For 12 point defects in crystals that contain hydrogen we calculated the defect formation energy, maximum gap near the Fermi level and outward shift of the neighbours with PBEsol, running Quantum ESPRESSO, and the results are summarised below.

| crystal | crystal structure | defect | defect formation energy (eV) | max. gap near the Fermi level (eV) | mean outward shift of neighbours (Å) |
|---|---|---|---|---|---|
| NaHO | Pbcm | O vacancy, cell of 23 atoms | 3.76 | 3.8 | −1.1 |
| RbNaH2O2 | Pm | O vacancy (6-fold site), cell of 35 atoms | 3.64 | 2.4 | −1.1 |
| Mg3H2Cl4 | I4/mmm | Mg vacancy (6-fold site), cell of 35 atoms | 5.47 | 1.8 | −0.3 |
| CsKH2F4 | I422 | K-on-Cs antisite, −1.5% biaxial strain in the (001) plane, cell of 32 atoms | −0.17 | 6.5 | −0.2 |
| LiH2N | I-4 | Li vacancy (13-fold site), cell of 31 atoms | 3.46 | 2.7 | 0.0 |
| CsRbH2 | Cmmm | Cs-on-Rb antisite, +1.2% biaxial strain in the (110) plane, cell of 32 atoms | −0.08 | 2.3 | 0.0 |
| NaBH4 | P4_2/nmc | Na vacancy, cell of 23 atoms | 4.28 | 4.0 | 0.0 |
| CsRb3H4 | Pm-3m | Cs-on-Rb antisite, cell of 32 atoms | −0.03 | 2.1 | 0.1 |
| KH | rock salt | H vacancy, cell of 31 atoms | 1.06 | 2.2 | 0.1 |
| CsHF2 | I4/mcm | Cs vacancy, cell of 31 atoms | 6.57 | 6.8 | 0.2 |
| LiHS | Pmc2_1 | H vacancy (site 2 of 2), cell of 23 atoms | 1.70 | 2.9 | 0.4 |
| CsKHCl | P4mm | H vacancy, cell of 31 atoms | 0.80 | 2.0 | 0.7 |

The mean outward shift of the neighbours is −0.7 Å for the 3 crystals that contain sodium and 0.1 Å for the others. Across these crystals, the outward shift of the neighbours shows no clear trend with the defect formation energy.

Only neutral defects are considered, and atoms are exchanged with the pure elements.